### Tellurium vacancies: calculated defect formation energy, maximum shift of a host atom and outward shift of the neighbours

The defect formation energy, maximum shift of a host atom and outward shift of the neighbours of 12 tellurium vacancies were calculated with PBEsol, using VASP, and are collected in the table.

```
crystal,crystal structure,defect,defect formation energy (eV),max. shift of a host atom (Å),mean outward shift of neighbours (Å)
Hg3Te2Se,P3m1,"Te vacancy (site 1 of 2), cell of 23 atoms",1.8,1.1,-0.486
TeO2,P4_12_12,"Te vacancy, cell of 23 atoms",2.0,1.0,0.319
MgZn2Te3,P3m1,"Te vacancy (next to 1 Mg and 3 Zn), cell of 23 atoms",3.2,1.0,-0.101
Cd2HgTe3,I-4m2,"Te vacancy (next to 2 Cd and 2 Hg), cell of 29 atoms",1.9,0.9,-0.130
BiSbTe2Se,Cm,"Te vacancy (site 3 of 4), cell of 29 atoms",1.4,0.3,-0.083
NaSbTe2,R-3m,"Te vacancy, cell of 27 atoms",1.8,0.3,-0.069
BiSb3Te6,–,"Te vacancy (site 6 of 6), sheet, cell of 19 atoms",1.3,0.2,-0.062
PtTe2,CdI2 type,"Te vacancy, cell of 26 atoms",1.4,0.2,0.119
Pb4TeSe3,Pm-3m,"Te vacancy, cell of 31 atoms",1.6,0.2,-0.164
MoTeSe,–,"Te vacancy, sheet, cell of 35 atoms",2.0,0.2,-0.060
LaTeCl,Pnma,"Te vacancy, cell of 23 atoms",3.3,0.1,-0.020
Re3MoTe4S4,R3m,"Te vacancy (next to 3 Re), cell of 23 atoms",2.7,0.1,0.013
```

The defect formation energy of the Te vacancy in LaTeCl, 3.3 eV, is the highest defect formation energy in the set. At the other end lies the Te vacancy in BiSb3Te6, with 1.3 eV. In this set, outward shift of the neighbours and defect formation energy do not appear to be related in any clear way. The defects are neutral, and their energies refer to atoms exchanged with the pure elements.